# Calculated Fermi velocity and density of states near the Fermi level for crystals of two elements

For this part of the report we calculated the Fermi velocity and density of states near the Fermi level of 6 crystals of two elements using revPBE in ABINIT, and the results are collected in the table. The geometries were relaxed first, using r2SCAN, and then kept fixed for these calculations.

| crystal | structure | mean Fermi velocity (×10⁵ m/s) | DOS within 0.2 eV of the Fermi level (states/eV per atom) |
|---|---|---|---|
| CuPt | CsCl type | 3.10 | 1.055 |
| AlPt | R-3m | 9.79 | 0.267 |
| WN | wurtzite | 3.87 | 0.692 |
| CuPt | R-3m | 7.34 | 0.431 |
| NbN | wurtzite | 3.11 | 0.290 |
| PdTe2 | CdI2 type | 6.38 | 0.487 |

The Fermi velocity ranges from 3.10 ×10⁵ m/s for CuPt (CsCl type) up to 9.79 ×10⁵ m/s for AlPt. Crystals with a higher Fermi velocity mostly have a lower density of states near the Fermi level. This does not hold for PdTe2 and NbN, though: the Fermi velocity of PdTe2 is higher (6.38 ×10⁵ m/s compared with 3.11 ×10⁵ m/s), yet its density of states near the Fermi level is higher than that of NbN (0.487 states/eV per atom compared with 0.290 states/eV per atom). The 3 crystals that contain platinum have a mean Fermi velocity of 6.74 ×10⁵ m/s, compared with 4.45 ×10⁵ m/s for the others.